### Crystals of four elements: calculated formation energy and volume per atom

We report the formation energy and volume per atom of 18 crystals of four elements, calculated at the r2SCAN+D3(BJ) level with the unnamed plane-wave code.

```
crystal,structure,formation energy (eV/atom),volume per atom (Å³)
ZrHf2WO8,P-4m2,-3.20,10.71
H2SeC4N,P2_1/c,0.11,12.29
In2CdGeO6,P-6m2,-1.52,12.91
Sr2SiGeN4,I-4,-1.09,13.53
BaSrHf2O6,Pmc2_1,-3.69,14.07
HfTiSi3Ge,C2,-0.50,15.20
Hf4Ta3VSi8,Pmm2,-0.37,16.17
Al4TeSeC2,R3m,-0.22,17.73
Y3Ti3Al2C2,P4mm,-0.42,18.40
ScBiS2O,P4/nmm,-1.82,19.90
Zn2SiGeAs4,I-4,-0.24,21.64
ZrHf3Se3S5,Cm,-1.76,23.62
Al2In2As3P,Amm2,-0.49,24.49
ZrHfTeS3,Cm,-1.66,25.14
Tl4TeSeC2,R3m,0.79,25.66
ScBiTe2S,R3m,-1.01,29.13
Sr4Bi2PN,Amm2,-0.86,30.23
Cs4CdAsP,R3m,-0.51,45.91
```

No clear relationship between the formation energy and the volume per atom emerges from this table. The mean volume per atom is 33.54 Å³ for the 3 crystals that contain phosphorus and 18.41 Å³ for all others.